**Density and formation energy for a set of crystals that contain indium**

The density and formation energy in this table were calculated for 11 crystals that contain indium with PBE. The calculations were run in VASP.

| crystal | structure | density (g/cm³) | formation energy (eV/atom) |
|---|---|---|---|
| LuInO3 | Pnma | 8.669 | −2.552 |
| InCuSn2O6 | R3 | 6.558 | −1.349 |
| InAuO3 | C2/c | 8.370 | −0.787 |
| Sc2InBN4 | Cmmm | 5.167 | −0.423 |
| LiGd2ZnIn2 | P-6m2 | 7.116 | −0.389 |
| In6As5P | P3m1 | 5.204 | −0.226 |
| Ga4InSb4As | R3m | 5.287 | −0.153 |
| Al6InSb7 | R3m | 4.308 | −0.149 |
| AlIn3Sb4 | Pmm2 | 5.121 | −0.129 |
| In5P4N | R3m | 4.866 | −0.068 |
| LiIn2Cu3 | P-3m1 | 6.280 | 0.073 |

The density and the formation energy tend to move in opposite directions: a higher density usually comes with a lower formation energy. LiIn2Cu3 goes against this trend. Its density is higher than that of Sc2InBN4, 6.280 g/cm³ against 5.167 g/cm³. Yet its formation energy is higher, 0.073 eV/atom against −0.423 eV/atom. For the 3 crystals in the table that contain oxygen, the mean density comes to 7.866 g/cm³. The remaining crystals have a mean of 5.419 g/cm³. The density ranges from 4.308 g/cm³ for Al6InSb7 to 8.669 g/cm³ for LuInO3. It is common for PBE to overestimate volumes slightly, which leads to densities that are slightly too low.